**Volume per atom, density and formation energy for a set of crystals that contain nitrogen**

Listed here are 16 crystals that contain nitrogen with their volume per atom, density and formation energy, all calculated at the PBE level using the unnamed plane-wave code.

```
crystal              volume per atom (Å³)  density (g/cm³)  formation energy (eV/atom)
WMoN2 (Imm2)                       10.262             12.5                     −0.2021
Nb4AlN5 (C2/m)                     10.396              7.5                     −0.9901
TaNbN2 (Imm2)                      10.936             11.5                     −1.1361
HfWCN (P3m1)                       11.324             14.2                     −0.5813
AlIn2BN4 (I-4)                     11.408              5.9                     −0.3714
Zn4SiGe2SnN8 (P1)                  11.929              5.8                     −0.2375
AlIn2BN4 (Cm)                      12.050              5.6                     −0.1142
Y2ScAl2In3N8 (Cmm2)                12.331              6.2                     −0.6547
Ta2NbVN4 (P3m1)                    12.549              9.3                     −0.7658
Lu2YAlN4 (R3m)                     12.568              8.6                     −1.4619
Y2ScInN4 (I-4m2)                   13.589              6.0                     −1.1837
ScAlIn2N4 (P-42m)                  14.162              5.2                     −0.6267
TiSiN2O (P2_1)                     14.383              2.8                     −1.6778
Ga2PN (R3m)                        16.154              4.7                     −0.1742
SnH5CI3N2 (Amm2)                   22.490              3.4                     −0.3956
In4P3N (R3m)                       23.762              4.9                     −0.0312
```

In most cases a crystal with a larger volume per atom has a lower density. One exception is Ta2NbVN4, whose volume per atom of 12.549 Å³ is larger than the 11.408 Å³ of AlIn2BN4 (I-4), whilst its density, 9.3 g/cm³, is higher than 5.9 g/cm³. With a mean atomic mass of 70.22 u against 40.43 u for AlIn2BN4 (I-4), Ta2NbVN4 ends up denser even though each atom occupies more room. Likewise, Lu2YAlN4 has a larger volume per atom than Zn4SiGe2SnN8 (12.568 Å³ and 11.929 Å³ respectively), although the density of Lu2YAlN4, 8.6 g/cm³, is higher than that of Zn4SiGe2SnN8, 5.8 g/cm³. Although Lu2YAlN4 has the larger volume per atom, it is the denser of the two. The reason is its heavier atoms: the mean atomic mass is 65.23 u against 41.60 u for Zn4SiGe2SnN8. The volume per atom hardly separates HfWCN (11.324 Å³) from AlIn2BN4 (I-4) (11.408 Å³), yet their densities are 14.2 g/cm³ and 5.9 g/cm³.